Point defects in crystals that contain oxygen: maximum gap near the Fermi level and maximum atomic spin moment

For 8 point defects in crystals that contain oxygen, the maximum gap near the Fermi level and maximum atomic spin moment were calculated with TASK in VASP 6.6.1. The results are listed in the table below. All calculations used structures previously relaxed with PBEsol.

| crystal | crystal structure | defect | max. gap near the Fermi level (eV) | max. spin moment of an atom (μB) |
|---|---|---|---|---|
| SrO2 | Cmcm | Sc-doped, cell of 48 atoms | 2.944 | 0.603 |
| SrSiO3 | cubic perovskite | Sc-doped, cell of 40 atoms | 5.217 | 0.800 |
| SrTiO3 | cubic perovskite | 25% Gd | 3.080 | 6.591 |
| BaZrO3 | cubic perovskite | 8.33% P | 2.934 | 0.346 |
| Sc2Ge2O7 | C2/m | Bi-doped, cell of 33 atoms | 3.297 | 0.237 |
| LaNbO4 | C2/c | Ba-doped, cell of 24 atoms | 4.762 | 0.093 |
| Al2O3 | R-3c | Ce-doped, cell of 40 atoms | 5.073 | 0.979 |
| GdTaO4 | C2/c | Cl-doped, cell of 24 atoms | 4.439 | 6.765 |

Sc-doped SrSiO3 has the largest maximum gap near the Fermi level in the table (5.217 eV). The smallest maximum gap near the Fermi level is found for BaZrO3 with 8.33% P (2.934 eV). In this set of crystals, maximum gap near the Fermi level and maximum atomic spin moment appear to be unrelated.